Crystals that contain tellurium: calculated minimum direct gaps

We calculated the minimum direct gaps of 9 crystals that contain tellurium with AM05 in Quantum ESPRESSO 7.5. The table gives the values. The column for mean atomic mass was filled in from the formulas, not from the calculations.

```
crystal       structure  mean atomic mass (u)  minimum direct gap (eV)
K3TeF             Pm-3m                    53                     2.46
Mg4TeSe3          Pm-3m                    58                     1.27
CdTe           wurtzite                   120                     0.70
Ca4TeSe3          Pm-3m                    66                     1.80
Cs3TeF            Pm-3m                   109                     2.21
MgTe        zinc blende                    76                     2.42
MgBeHg2Te4         P3m1                   118                     0.24
ZnTe        zinc blende                    96                     1.29
PbTe        zinc blende                   167                     1.19
```

A higher mean atomic mass tended to go with a smaller minimum direct gap in this set. Cs3TeF did not follow this tendency. Its mean atomic mass was higher than that of Mg4TeSe3 (109 u against 58 u), yet its minimum direct gap was larger, at 2.21 eV against 1.27 eV. PbTe and MgBeHg2Te4 were a further exception: PbTe had the higher mean atomic mass of the two (167 u against 118 u), yet its minimum direct gap was larger than that of MgBeHg2Te4 (1.19 eV against 0.24 eV). The largest minimum direct gap in the table was found for K3TeF (2.46 eV), the smallest minimum direct gap for MgBeHg2Te4 (0.24 eV).